Here are 7 crystals of space group P2/m that contain molybdenum. For each one the table gives the lattice parameter c, Debye temperature and lattice parameter b. These are calculated values, from PBEsol runs in VASP.

| crystal | c (Å) | elastic Debye temperature (K) | b (Å) |
|---|---|---|---|
| TiTaMo2 | 5.27 | 319.0 | 4.3648 |
| WMo3 | 5.20 | 433.2 | 4.4333 |
| TaWMo2 | 5.26 | 385.2 | 4.4577 |
| NbMo3 | 5.24 | 441.6 | 4.4722 |
| TaNbMo2 | 5.30 | 343.5 | 4.4559 |
| TiMo3 | 5.15 | 422.2 | 4.3914 |
| HfTiMo2 | 5.36 | 289.6 | 4.3313 |

Compare the lattice parameter c with the Debye temperature. In most cases the crystal whose lattice parameter c is larger has the lower Debye temperature. NbMo3 is an exception. Its lattice parameter c is larger than that of TiMo3 (5.24 Å against 5.15 Å). Yet its Debye temperature is higher: 441.6 K against 422.2 K.

NbMo3 has the highest Debye temperature in the table, at 441.6 K. HfTiMo2 has the lowest Debye temperature, at 289.6 K. Take the averages. The 3 crystals that contain titanium come to 343.6 K in Debye temperature, and the rest to 400.9 K.